Calculated mean nearest-neighbour distance and density for crystals that contain molybdenum

Here we look at 9 crystals that contain molybdenum. The table shows their mean nearest-neighbour distance and density. We calculated these values with rVV10, using the unnamed code. The mean atomic mass was not computed by the program. It is simply worked out from the formula.

| crystal | mean nearest-neighbour distance (Å) | mean atomic mass (u) | density (g/cm³) |
|---|---|---|---|
| MoTe4Br (P-1) | 2.81 | 114 | 6.08 |
| Mo4Te5S3 (P3m1) | 2.61 | 93 | 6.67 |
| WMoTe2S2 (Cm) | 2.54 | 100 | 7.22 |
| V3MoSe8 (P-6m2) | 2.54 | 73 | 5.76 |
| WMoTeS3 (P3m1) | 2.50 | 84 | 6.86 |
| W2Mo2Se3S5 (P3m1) | 2.47 | 80 | 6.76 |
| TaMoS4 (Cm) | 2.46 | 68 | 5.86 |
| Mo3GeSnC3 (P3m1) | 2.24 | 64 | 6.31 |
| MoO3 (P2_1/c) | 1.77 | 36 | 4.48 |

- Which crystal has the largest mean nearest-neighbour distance? The answer is MoTe4Br, with 2.81 Å. The smallest mean nearest-neighbour distance is found for MoO3, with 1.77 Å.
- The mean atomic mass and the mean nearest-neighbour distance tend to move together. Where the mean atomic mass is higher, the mean nearest-neighbour distance is usually larger too. A few crystals may not follow this.
- Not every crystal follows this trend. Compare WMoTeS3 with V3MoSe8. WMoTeS3 has the higher mean atomic mass of the two, 84 u against 73 u. Yet its mean nearest-neighbour distance is smaller, 2.50 Å against 2.54 Å.

Keep one limit in mind. These calculations do not show whether all of these crystals can be made. Some are known only on paper.